### Table of density of states near the Fermi level, formation energy and minimum optical phonon frequency for crystals that contain platinum

This table collects calculated density of states near the Fermi level, formation energy and minimum optical phonon frequency for 8 crystals that contain platinum. The method throughout is AM05, and the program is VASP.

```
crystal      structure  DOS within 0.2 eV of the Fermi level (states/eV per atom)  formation energy (eV/atom)  min. optical phonon at Γ (cm⁻¹)
PtReSb    half-Heusler                                                      1.544                       0.803                           106.57
Co3Pt       Cu3Au type                                                      1.215                      -0.043                           124.07
PtAs         NiAs type                                                      0.471                      -0.261                            47.12
MnPtSb    half-Heusler                                                      0.266                      -0.283                           169.34
Ga2NiPt         P4/mmm                                                      0.456                      -0.471                            74.28
Ga2PdPt         P4/mmm                                                      0.349                      -0.573                            58.28
MgPtSb    half-Heusler                                                      0.412                      -0.677                           137.03
TiAlCuPt         F-43m                                                      0.389                      -0.715                           100.01
```

Among these crystals the minimum optical phonon frequency is highest for MnPtSb and lowest for PtAs, with values of 169.34 cm⁻¹ and 47.12 cm⁻¹. No clear connection between the minimum optical phonon frequency and the density of states near the Fermi level can be seen in these data. Of the crystals listed, 3 contain antimony. Their mean minimum optical phonon frequency is 137.65 cm⁻¹, while that of the others is 80.75 cm⁻¹.